For 13 crystals that contain oxygen we calculated the band gaps with LDA in ABINIT, and the results are in the table below. These calculations start from structures that had already been relaxed with PBEsol. The mean atomic mass column is taken from the formula rather than from the calculations.

| crystal | structure | mean atomic mass (u) | band gap (eV) |
|---|---|---|---|
| BaZrB2O6 | R-3 | 34.6 | 4.3 |
| HfGeO4 | I4_1/amd | 52.5 | 4.2 |
| TaAlO4 | C2/m | 45.3 | 4.0 |
| ZrO2 | P4_2/nmc | 41.1 | 4.0 |
| Mg6WTeO12 | R-3 | 32.5 | 3.3 |
| NbInO4 | P2/c | 45.3 | 3.2 |
| Sc2GaCu3O6 | C2/m | 37.2 | 2.1 |
| PbTiO3 | cubic perovskite | 60.6 | 1.6 |
| NaRhO2 | R-3m | 39.5 | 1.1 |
| TaWO5 | Amm2 | 63.5 | 0.0 |
| LiAgIr2O6 | R3 | 59.5 | 0.0 |
| HfTiNO | R3m | 64.1 | 0.0 |
| AgBiO2 | R-3m | 87.2 | 0.0 |

On the whole, the band gap and the mean atomic mass move in opposite directions: a larger band gap tends to come with a lower mean atomic mass. HfGeO4 and Sc2GaCu3O6 go the other way. Although the band gap of HfGeO4 (4.2 eV) is larger than that of Sc2GaCu3O6 (2.1 eV), the mean atomic mass of HfGeO4 (52.5 u) is higher than that of Sc2GaCu3O6 (37.2 u).